# Formation energy and basal-plane product of resistivity and mean free path computed for crystals of two elements

Calculations with r2SCAN in the unnamed plane-wave code were carried out for 7 crystals of two elements, and the resulting formation energy and basal-plane product of resistivity and mean free path are tabulated below.

| crystal | structure | formation energy (eV/atom) | basal-plane product of resistivity and mean free path (×10⁻¹⁶ Ω m²) |
|---|---|---|---|
| MgRu | WC type | 0.20 | 6.87 |
| InCu5 | R32 | 0.03 | 9.35 |
| Al3Cu2 | P-3m1 | -0.20 | 13.35 |
| V2Pd | P4/nmm | -0.20 | 6.96 |
| NbC | WC type | -0.26 | 6.58 |
| TaB2 | P6/mmm | -0.68 | 5.83 |
| Y3N2 | R-3m | -1.53 | 16.30 |

Sorting by the formation energy does not bring the basal-plane product of resistivity and mean free path into any recognisable order. The highest formation energy in the table is found for MgRu (0.20 eV/atom), the lowest for Y3N2 (-1.53 eV/atom).